Films that contain sulfur: minimum direct gap and electron affinity

This table summarizes calculated values of minimum direct gap and electron affinity for 7 films that contain sulfur. Each value comes from rSCAN, as implemented in GPAW. Before these calculations, the crystal structures had been relaxed with PBE.

```
crystal,crystal structure,film,minimum direct gap (eV),electron affinity (eV)
Ge2TeS(010),Cm,4.0 Å,1.4,4.046
Cd2TeS(11-20),R3m,4.4 Å,2.4,3.646
Rh2S3(0001),–,"8 Å, Rh at the surface",0.6,5.024
Al2Rh4S9(0001),–,"8 Å, Al at the surface",1.4,5.410
CsGaS2(001),C2/c,11.0 Å,3.0,2.510
In2Rh4S9(0001),–,"8 Å, In at the surface",1.3,4.428
Rh4Ir2S9(0001),–,"8 Å, Ir at the surface",0.5,5.223
```

Crystals with a larger minimum direct gap tend to have a smaller electron affinity. Not every pair follows this pattern. Although Al2Rh4S9(0001) has a larger minimum direct gap than Rh2S3(0001), 1.4 eV versus 0.6 eV, its electron affinity of 5.410 eV is larger than that of Rh2S3(0001), which is 5.024 eV. For the 4 entries that contain rhodium, the mean minimum direct gap comes to 0.9 eV. The other entries average 2.3 eV. In terms of minimum direct gap, the table spans from Rh4Ir2S9(0001), at 0.5 eV, up to CsGaS2(001), at 3.0 eV.